Calculations with vdW-DF-C09 in SIESTA 5.4.2 were carried out for 9 films with (010) faces. The resulting electron affinity, band gap and ionisation energy are summarized in the table. The calculations were carried out on structures that had already been relaxed with PBEsol.

| crystal | crystal structure | film | electron affinity (eV) | band gap (eV) | ionisation energy (eV) |
|---|---|---|---|---|---|
| KCSN(010) | Pbcm | 13.1 Å | 1.7 | 4.120 | 5.781 |
| LiHC2O2(010) | P-1 | 14.1 Å | 3.3 | 2.947 | 6.215 |
| Li3Al2GaO6(010) | C2/m | 4.3 Å | 3.1 | 2.400 | 5.504 |
| TaNbO5(010) | Cm | 5.8 Å | 3.7 | 2.297 | 6.034 |
| V2CdO6(010) | C2/m | 5.3 Å | 4.9 | 2.126 | 7.017 |
| Ta2O5(010) | Pmmn | 6.5 Å | 3.7 | 1.769 | 5.422 |
| GaIn2AsP2(010) | Imm2 | 18.4 Å | 4.0 | 0.878 | 4.870 |
| AlInCu2O4(010) | C2/m | 6.1 Å | 4.4 | 0.534 | 4.956 |
| GaIn2As3(010) | Cc | 6.3 Å | 4.7 | 0.330 | 4.988 |

The electron affinity is largest for V2CdO6(010) (4.9 eV) and smallest for KCSN(010) (1.7 eV). Crystals with a larger band gap tend to have a smaller electron affinity. One deviation is seen for V2CdO6(010) compared with GaIn2AsP2(010): the band gap is larger for V2CdO6(010) (2.126 eV) than for GaIn2AsP2(010) (0.878 eV), whereas the electron affinity of V2CdO6(010) (4.9 eV) is larger than that of GaIn2AsP2(010) (4.0 eV). The 3 crystals that contain indium have a mean electron affinity of 4.4 eV, compared with 3.4 eV for the remaining crystals.